## Computed values: density of states near the Fermi level, change in volume per atom and distance to the site's neighbours of tantalum-doped crystals

Below you will find 11 tantalum-doped crystals. Their density of states near the Fermi level, change in volume per atom and distance to the site's neighbours were calculated with rev-vdW-DF2, and VASP 6.6.1 was the program used.

\begin{tabular}{lrrrrr}
\hline
crystal & crystal structure & defect & DOS within 0.4 eV of the Fermi level (states/eV per atom) & change in volume (\%) & mean distance to neighbours (Å) \\
\hline
HfTeSe & P-6m2 & Ta-doped, cell of 24 atoms & 0.560 & -1.7 & 2.647 \\
PtWTeS3 & P3m1 & Ta-doped, cell of 24 atoms & 0.554 & 0.4 & 2.623 \\
VS2 & P6\_3/mmc & Ta-doped, cell of 24 atoms & 0.536 & 2.4 & 2.430 \\
HfWTe3S & P3m1 & Ta-doped, cell of 24 atoms & 0.492 & -1.4 & 2.515 \\
TiMoSe4 & P-6m2 & Ta-doped, cell of 24 atoms & 0.467 & 0.8 & 2.588 \\
NbReW2S8 & Pmm2 & Ta-doped, cell of 24 atoms & 0.420 & 1.3 & 2.453 \\
NbMoSe4 & P-6m2 & Ta-doped, cell of 24 atoms & 0.390 & 0.0 & 2.586 \\
VWS4 & P-6m2 & Ta-doped, cell of 24 atoms & 0.320 & 1.8 & 2.431 \\
TiPtS4 & P-3m1 & Ta-doped, cell of 24 atoms & 0.294 & 1.1 & 2.471 \\
ZrPt2Se6 & P-3m1 & Ta-doped, cell of 36 atoms & 0.267 & -0.5 & 2.631 \\
ZrPtSe2S2 & P3m1 & Ta-doped, cell of 24 atoms & 0.215 & -1.6 & 2.554 \\
\hline
\end{tabular}

Within this table, knowing the distance to the site's neighbours of a crystal does not help to predict its density of states near the Fermi level in any clear way. Even with almost the same distance to the site's neighbours, 2.623 Å for Ta-doped PtWTeS3 and 2.631 Å for Ta-doped ZrPt2Se6, these two crystals differ clearly in density of states near the Fermi level, at 0.554 states/eV per atom and 0.267 states/eV per atom.

On average, the density of states near the Fermi level is 0.535 states/eV per atom for the 3 crystals that contain tellurium and 0.364 states/eV per atom for the remaining ones. The highest density of states near the Fermi level belongs to Ta-doped HfTeSe, at 0.560 states/eV per atom. At the other end sits Ta-doped ZrPtSe2S2, whose density of states near the Fermi level of 0.215 states/eV per atom is the lowest in the table.